### Crystals that contain zinc and their minimum direct gaps

Calculations with HSE06 in VASP 6.6.1 gave the minimum direct gaps of 9 crystals that contain zinc. The table shows the results. A separate relaxation with PBE gave the crystal structures used here. The column for mean atomic mass does not come from the calculations. It is taken from the formula.

```
crystal            mean atomic mass (u)  minimum direct gap (eV)
ZnHgTeSe (P3m1)                   118.1                      0.5
MgZnTe2 (Pmn2_1)                   86.2                      2.5
ZnCdO2 (R3m)                       52.4                      1.4
Ba2ZnSeO6 (Fm-3m)                  51.5                      0.8
ZnO (wurtzite)                     40.7                      2.4
VZn4AlO8 (P2/m)                    33.4                      1.8
Mg2ZnN2 (P-3m1)                    28.4                      1.7
MgZnF4 (P-42_1m)                   27.6                      7.5
Mg3ZnO4 (P3m1)                     25.3                      3.7
```

The mean atomic mass and the minimum direct gap tend to move in opposite directions. A higher mean atomic mass usually goes with a smaller minimum direct gap. An exception is MgZnTe2. Its mean atomic mass of 86.2 u is higher than the 28.4 u of Mg2ZnN2. Its minimum direct gap of 2.5 eV is larger than the 1.7 eV of Mg2ZnN2.